The table below lists the electron affinity, surface energy and band gap of 7 films with (11-20) faces that contain selenium, which I calculated with r2SCAN in GPAW 26.7.0.

```
crystal,crystal structure,film,electron affinity (eV),surface energy (J/m²),band gap (eV)
NaCrSe2(11-20),R-3m,7.3 Å,4.21,0.8,0.394
CdSe(11-20),wurtzite,6.4 Å,3.94,0.4,2.145
Cd2SeS(11-20),P3m1,6.3 Å,3.93,0.4,2.254
ZnCdSe2(11-20),R3m,4.1 Å,3.53,0.3,2.518
MgSe(11-20),wurtzite,8.4 Å,3.05,0.5,3.539
Mg3Se2S(11-20),P3m1,6.2 Å,2.85,0.6,3.297
Ca3SeS2(11-20),P-6m2,10.0 Å,2.14,0.9,2.458
```

The electron affinity and the band gap tended to move in opposite directions: where the electron affinity was larger, the band gap was mostly smaller. One exception was MgSe(11-20): its electron affinity was larger than that of Ca3SeS2(11-20) (3.05 eV against 2.14 eV), yet its band gap was larger (3.539 eV against 2.458 eV).